Here I have collected band gap, formation energy and density for 10 crystals of space group P-1. All values were calculated with PBEsol, using the unnamed plane-wave code.

| crystal | band gap (eV) | formation energy (eV/atom) | density (g/cm³) |
|---|---|---|---|
| LiZrC4 | 0.000 | 0.33 | 3.5 |
| CaZrC4 | 0.000 | -0.02 | 3.9 |
| ZrHfPb4 | 0.000 | -0.03 | 12.4 |
| Ga3PN2 | 0.519 | -0.13 | 5.2 |
| Al2AgAu | 0.000 | -0.26 | 8.9 |
| CaCuAuSn2 | 0.000 | -0.43 | 8.0 |
| RuP3 | 0.986 | -0.61 | 5.4 |
| V2NiO6 | 0.601 | -2.01 | 4.5 |
| Nb2NiO6 | 0.859 | -2.20 | 5.2 |
| Ta2NiO6 | 0.909 | -2.28 | 7.8 |

For V2NiO6 0.601 eV, Nb2NiO6 0.859 eV, Ta2NiO6 0.909 eV, only one element changes, moving down a group, and the band gap rises throughout. On the whole, the formation energy falls as the band gap rises: where the band gap is larger, the formation energy is mostly lower.

Ga3PN2 and CaCuAuSn2 go against this tendency. Ga3PN2 has the larger band gap (0.519 eV against 0.000 eV), yet its formation energy is higher (-0.13 eV/atom against -0.43 eV/atom). Among the 3 crystals that contain oxygen, the mean band gap is 0.790 eV, compared with 0.215 eV for the remaining ones.